**Computed elastic constant C13 and formation energy of selected crystals of three elements**

We computed the elastic constant C13 and formation energy of 7 crystals of three elements with PBE in VASP 6.6.1. The values are listed below.

| crystal | C13 (GPa) | formation energy (eV/atom) |
|---|---|---|
| Hf2SN2 (P6_3/mmc) | 99.0 | -1.775 |
| LaSb2As3 (P-6m2) | 45.2 | -0.334 |
| Cd3TeSe2 (P-3m1) | 40.9 | -0.400 |
| Sc2SeO2 (I4/mmm) | 37.5 | -2.871 |
| TaNbTe8 (P422) | 8.9 | -0.285 |
| Cs3BrCl2 (P-6m2) | 7.2 | -1.925 |
| Mg2AsI (R3m) | 5.1 | -0.650 |

The elastic constant C13 does not follow the formation energy in any obvious way here. The highest formation energy in the table belongs to TaNbTe8, with -0.285 eV/atom, and the lowest formation energy to Sc2SeO2, with -2.871 eV/atom.